# Computed values of volume per atom and density for crystals of space group C2/m that contain oxygen

For 13 crystals of space group C2/m that contain oxygen, the volume per atom and density were calculated with SevenNet-0, using SevenNet, and the results are collected in the following table. The column of mean atomic masses was derived from the formulas, not from the calculations.

\begin{tabular}{lrrr}
\hline
crystal & volume per atom (Å³) & density (g/cm³) & mean atomic mass (u) \\
\hline
Li5ReO6 & 9.02 & 4.9 & 26.4 \\
KCrO2 & 12.70 & 4.0 & 30.8 \\
In2Si2O7 & 12.42 & 4.8 & 36.2 \\
ZrO2 & 15.41 & 4.4 & 41.1 \\
Li2NbBiO6 & 13.31 & 5.1 & 41.2 \\
GdGa3O6 & 12.95 & 5.9 & 46.2 \\
Sr2NbRuO6 & 13.00 & 5.9 & 46.5 \\
Hf2NbGeO8 & 10.88 & 8.3 & 54.2 \\
Hf2In2O7 & 15.48 & 6.8 & 63.5 \\
Hf3SnO8 & 12.70 & 8.5 & 65.2 \\
TaNO & 13.77 & 8.5 & 70.3 \\
AgBiO2 & 19.02 & 7.6 & 87.2 \\
Pb6Te5O & 33.39 & 7.9 & 158.1 \\
\hline
\end{tabular}

The volume per atom ranges from 9.02 Å³ for Li5ReO6 to 33.39 Å³ for Pb6Te5O. Crystals with a higher mean atomic mass are generally found to have a larger volume per atom as well, although the trend is not followed in every case. Exceptions do occur. For Hf3SnO8, a mean atomic mass of 65.2 u is found together with a volume per atom of 12.70 Å³, and for ZrO2, a mean atomic mass of 41.1 u together with a volume per atom of 15.41 Å³. Thus Hf3SnO8 has the higher mean atomic mass, but its volume per atom is smaller.